## Computed surface energy and mean nearest-neighbour distance of selected films with (001) faces

The table lists the surface energy and mean nearest-neighbour distance of 9 films with (001) faces, calculated with PET-OMat-S in UPET.

```
crystal          crystal structure    film  surface energy (J/m²)  mean nearest-neighbour distance (Å)
Mn(001)                        fcc   3.5 Å                    2.4                                 2.51
CoWP(001)                     Pnma  10.1 Å                    2.3                                 2.26
RuGe(001)                    P2_13   7.2 Å                    1.6                                 2.50
TaNb2C3(001)                I4/mmm  13.4 Å                    1.2                                 2.19
YNi(001)                      Pnma  11.0 Å                    1.2                                 2.61
CoAs2(001)                  P2_1/c  10.6 Å                    0.8                                 2.31
MnAl2ReSn2(001)              P-4m2   6.1 Å                    0.7                                 2.69
YP(001)                  rock salt  16.8 Å                    0.7                                 2.80
K(001)                         bcc  15.6 Å                    0.1                                 4.54
```

Crystals with a larger mean nearest-neighbour distance tend to have a lower surface energy. Mn(001) and TaNb2C3(001) depart from this tendency. Mn(001) has the larger mean nearest-neighbour distance (2.51 Å against 2.19 Å), yet its surface energy (2.4 J/m²) is higher than that of TaNb2C3(001) (1.2 J/m²). The smallest mean nearest-neighbour distance in the table is that of TaNb2C3(001) (2.19 Å), and the largest mean nearest-neighbour distance is that of K(001) (4.54 Å).